This table holds calculated effective hole mass, band gap and effective electron mass for 6 crystals that contain cadmium. The method was rev-vdW-DF2, and the program was CP2K. Geometry relaxation was done separately, using PBEsol. The mean atomic mass was not computed in these runs. It is set by the composition.

```
crystal             hole mass (mₑ)  mean atomic mass (u)  band gap (eV)  electron mass (mₑ)
Cd3Pb2SeS4 (Imm2)              0.9                 95.88           0.90                 1.1
Mg2Cd3SeS4 (Imm2)              0.5                 59.31           0.37                 0.3
Li2CdSnS4 (Pmn2_1)             0.8                 46.66           2.01                 0.3
CdPb3Te2Se2 (R3m)              0.2                143.39           0.41                 0.2
CdZnS2 (P6_3mc)                0.4                 60.48           1.26                 0.1
Zn3CdHgS5 (R3m)                0.3                 66.94           0.72                 0.1
```

Split the table by whether the crystals contain selenium. The 3 that do have a mean effective electron mass of 0.5 mₑ. The others have 0.2 mₑ. In most cases, where the effective hole mass is larger, the effective electron mass is larger. Not all pairs follow the trend. CdZnS2 has a larger effective hole mass than CdPb3Te2Se2 (0.4 mₑ vs. 0.2 mₑ). Its effective electron mass is smaller, though: 0.1 mₑ vs. 0.2 mₑ.